The surface energy, ionisation energy and mean nearest-neighbour distance shown below were computed for 10 films with (100) faces using PBE in GPAW 26.7.0.

| crystal | crystal structure | film | surface energy (J/m²) | ionisation energy (eV) | mean nearest-neighbour distance (Å) |
|---|---|---|---|---|---|
| PdRuGe2(100) | P2_1 | 4.9 Å | 0.90 | 4.6 | 2.5000 |
| ZrHfO4(100) | Cmmm | 13.8 Å | 0.88 | 7.4 | 2.0296 |
| TiO2(100) | rutile | 13.9 Å | 0.60 | 7.6 | 1.8785 |
| AlGa2SbAs2(100) | Imm2 | 6.3 Å | 0.58 | 4.8 | 2.5287 |
| NaAlGe(100) | P4/nmm | 4.2 Å | 0.55 | 3.1 | 2.6676 |
| In3AsP2(100) | I-4m2 | 8.5 Å | 0.53 | 5.1 | 2.5711 |
| AlIn2SbAs2(100) | Imm2 | 6.5 Å | 0.49 | 4.9 | 2.6174 |
| Al2Ga2InSb5(100) | Imm2 | 6.7 Å | 0.49 | 4.8 | 2.7013 |
| TeSe(100) | C2 | 22.0 Å | 0.34 | 5.3 | 2.5803 |
| CdSO4(100) | Pmn2_1 | 9.9 Å | 0.31 | 7.6 | 1.6228 |

The mean ionisation energy is 7.5 eV among the 3 crystals that contain oxygen and 4.7 eV among the remaining ones. The mean nearest-neighbour distance and the ionisation energy broadly move in opposite directions: where the mean nearest-neighbour distance is larger, the ionisation energy is usually lower. Not every pair follows this pattern. Although AlIn2SbAs2(100) has a larger mean nearest-neighbour distance than PdRuGe2(100), 2.6174 Å versus 2.5000 Å, its ionisation energy of 4.9 eV is higher than that of PdRuGe2(100), which is 4.6 eV.